Change in volume per atom and distance to the site's neighbours for point defects in crystals that contain vanadium

The calculations covered 17 point defects in crystals that contain vanadium. They were done in the unnamed plane-wave code with PBEsol. The table records the change in volume per atom and distance to the site's neighbours for each.

```
crystal   crystal structure                      defect  change in volume (%)  mean distance to neighbours (Å)
V2O5                   Pmmn  Ge-doped, cell of 28 atoms                 −1.37                           1.8415
V15Ru                 Pm-3m  Cr-doped, cell of 32 atoms                 −0.48                           2.5246
Sr3V2O8                R-3m  Na-doped, cell of 26 atoms                 −0.43                           2.7158
NbVO5                    Cc                     3.33% N                  0.31                           1.8016
V3Sn                  Pm-3n  Mo-doped, cell of 32 atoms                  0.42                           2.8580
VSeO4                P2_1/c                    6.25% Cl                  0.51                           2.3961
V7Co                  Im-3m  Mo-doped, cell of 32 atoms                  0.64                           2.5455
V                       bcc                    3.12% Ti                  0.66                           2.6235
VIr                  P4/mmm  Nb-doped, cell of 32 atoms                  1.08                           2.7380
VMnO4                  Cmmm                      25% Ti                  1.21                           1.9381
V3Co                  Pm-3n  Nb-doped, cell of 32 atoms                  1.34                           2.7167
ZrVF6                 Fm-3m   W-doped, cell of 32 atoms                  1.71                           2.0394
V2AuPdS4              P-3m1  Ta-doped, cell of 32 atoms                  1.76                           2.3935
VTlO3                  Pbcm   P-doped, cell of 40 atoms                  2.09                           2.2368
Ba3V2O8                R-3m  Zr-doped, cell of 26 atoms                  2.98                           1.9453
V5S4                   I4/m  Sn-doped, cell of 27 atoms                  4.24                           2.6293
NaV3O8               P2_1/m                    16.7% Hf                  4.48                           2.0202
```

Mo-doped V3Sn had the largest distance to the site's neighbours in the table, 2.8580 Å. NbVO5 with 3.33% N had the smallest, 1.8016 Å. No clear pattern connected change in volume per atom with distance to the site's neighbours among these crystals. Among the crystals that contain oxygen, 8 in all, the distance to the site's neighbours averaged 2.1119 Å. The remaining crystals averaged 2.5632 Å.